# Density of states near the Fermi level and change in volume per atom in a set of point defects in crystals that contain antimony

The table lists 9 point defects in crystals that contain antimony with their density of states near the Fermi level and change in volume per atom. All values were calculated with r2SCAN in VASP.

| crystal | crystal structure | defect | DOS within 0.4 eV of the Fermi level (states/eV per atom) | change in volume (%) |
|---|---|---|---|---|
| SrAg4Sb2 | R-3m | 6.25% Cd | 0.2 | 0.4 |
| LaPd2Sb2 | P4/nmm | Y-doped, cell of 30 atoms | 0.4 | -0.6 |
| Cd6SnSb | P4/mmm | 4.17% Pb | 0.3 | 1.4 |
| Hf2GaSb3 | P-4m2 | 12.5% W | 0.3 | -1.7 |
| PtBiSb | R3 | 12.5% In | 0.3 | -0.5 |
| Nb3Sb | Pm-3n | Ta-doped, cell of 32 atoms | 0.7 | 0.0 |
| Ga2SbAs | P3m1 | 11.1% S | 0.1 | 0.4 |
| AuSb2 | Pa-3 | Ga-doped, cell of 24 atoms | 0.4 | 0.4 |
| MgSnSb2 | R3m | 14.3% Cu | 0.2 | -2.3 |

Do not look for a pattern between change in volume per atom and density of states near the Fermi level here. The table shows none. The change in volume per atom ranges from -2.3 % for MgSnSb2 with 14.3% Cu to 1.4 % for Cd6SnSb with 4.17% Pb.